### Computed volume per atom, density and band gap of crystals of 5 elements

The volume per atom, density and band gap shown in the table for 10 crystals of 5 elements are not measured but computed, using HISS as implemented in the unnamed plane-wave code. The column for mean atomic mass stands apart from the rest, because it is determined by the formula rather than obtained from the calculations.

\begin{tabular}{lrrrr}
\hline
crystal & volume per atom (Å³) & density (g/cm³) & band gap (eV) & mean atomic mass (u) \\
\hline
Co2Cu2AgAuSn2 (Pmmm) & 14.7 & 11.121 & 0.00 & 98.40 \\
ZrHfTiAlN (Amm2) & 15.8 & 7.546 & 0.00 & 71.71 \\
ZrHfTiAlN (Pmma) & 15.8 & 7.540 & 0.00 & 71.71 \\
Hf6Ta2Si2GeC (C2) & 17.0 & 12.812 & 0.00 & 131.14 \\
ZnCuAgSnS4 (I-4) & 21.4 & 4.693 & 2.09 & 60.47 \\
GaInAg2TeSe3 (P1) & 27.7 & 5.740 & 1.60 & 95.60 \\
CdCuAgGeTe4 (I-4) & 30.2 & 5.966 & 0.99 & 108.36 \\
MgAg2SnTe3S (Cc) & 30.8 & 5.218 & 1.23 & 96.70 \\
CdAg2SnTe3S (Cc) & 31.2 & 5.736 & 1.00 & 107.71 \\
AlGa2Cd3Bi3Te3 (Cm) & 32.9 & 6.357 & 0.16 & 126.12 \\
\hline
\end{tabular}

A general trend links the two properties, in that a larger band gap usually comes with a lower density. GaInAg2TeSe3 and MgAg2SnTe3S run against this tendency. GaInAg2TeSe3 has the larger band gap (1.60 eV against 1.23 eV), while its density of 5.740 g/cm³ is higher than the 5.218 g/cm³ of MgAg2SnTe3S. Averaged over the 6 crystals that contain silver, the band gap comes to 1.15 eV. The remaining crystals give a mean of 0.04 eV. Calculations of this kind do not show whether all of these crystals can actually be made, and some of them exist only on paper.